**Calculated ionisation energy and band gap of films that contain tellurium**

The ionisation energy and band gap listed here for 11 films that contain tellurium are calculated values (PBE, VASP). All crystal structures had been relaxed with LDA before these calculations.

| crystal | crystal structure | film | ionisation energy (eV) | band gap (eV) |
|---|---|---|---|---|
| SnPb2TeSe2(110) | I4/mmm | 9.2 Å | 3.9 | 0.257 |
| Ge5Te4S(010) | Cm | 6.1 Å | 4.6 | 0.406 |
| MgSnTeS(11-20) | R3m | 18.3 Å | 4.1 | 0.474 |
| InTlTe2(101) | I4/mcm | 10.7 Å | 4.5 | 0.504 |
| PbTe(110) | rock salt | 18.1 Å | 4.6 | 0.637 |
| Ge2SnTe2Se(11-20) | P3m1 | 4.1 Å | 4.5 | 0.642 |
| ZnHg4Te5(100) | Imm2 | 9.0 Å | 4.8 | 0.855 |
| InCuTe2(110) | I-42d | 4.3 Å | 4.7 | 0.996 |
| Pb3TeSeS(11-20) | P3m1 | 8.6 Å | 4.6 | 1.034 |
| Pb2TeSe(11-20) | R-3m | 4.4 Å | 4.6 | 1.267 |
| Cs2TeCl6(111) | Fm-3m | 5.8 Å | 5.9 | 2.594 |

On the whole, the band gap is larger for crystals whose ionisation energy is higher. Not every pair fits. Although the ionisation energy of Ge5Te4S(010) is higher than that of Ge2SnTe2Se(11-20) (4.6 eV, 4.5 eV), its band gap, 0.406 eV, is smaller than the 0.642 eV of Ge2SnTe2Se(11-20). Crystals that contain tin (3 in the table) average 0.458 eV in band gap, while the others average 1.037 eV. The band gap ranges from 0.257 eV for SnPb2TeSe2(110) to 2.594 eV for Cs2TeCl6(111).